Calculated densities of states near the Fermi level of crystals that contain tellurium

The densities of states near the Fermi level of 13 crystals that contain tellurium in this table come from LDA calculations in CP2K. The structures used here are PBE+D3(BJ) relaxations. Mean atomic mass is fixed by the formula, so it is not a result of these calculations. These results say nothing about whether every listed crystal can be made, and some have never existed outside of paper.

```
crystal             mean atomic mass (u)  DOS within 0.2 eV of the Fermi level (states/eV per atom)
Ti2TeS3 (P3m1)                     53.25                                                       0.66
Fe2TeSe (P4/nmm)                   79.57                                                       0.76
Fe4Te3S (I4mm)                     79.78                                                       0.79
Fe4Te3Se (P4mm)                    85.64                                                       0.68
ZrVTe2Se2 (Pm)                     92.55                                                       0.57
LaVTe2Se2 (P-6m2)                 100.50                                                       0.59
ScVTe4 (P-6m2)                    101.05                                                       0.59
VMn2SbTe5 (P3m1)                  102.29                                                       0.61
Zr3Te5S (P3m1)                    104.86                                                       0.31
VInTe3 (P3m1)                     109.71                                                       0.66
Ga2Hg2TeSe3 (P3m1)                113.14                                                       0.27
GaSbTe3 (C2/m)                    114.86                                                       0.37
InSbTe3 (C2/m)                    123.88                                                       0.33
```

The density of states near the Fermi level and the mean atomic mass tend to move in opposite directions: a higher density of states near the Fermi level mostly comes with a lower mean atomic mass. The trend fails for VInTe3 against ZrVTe2Se2. Density of states near the Fermi level: 0.66 states/eV per atom and 0.57 states/eV per atom. Mean atomic mass: 109.71 u and 92.55 u. So VInTe3 has the higher density of states near the Fermi level, yet its mean atomic mass is higher. Of all crystals here, Fe4Te3S has the highest density of states near the Fermi level and Ga2Hg2TeSe3 the lowest.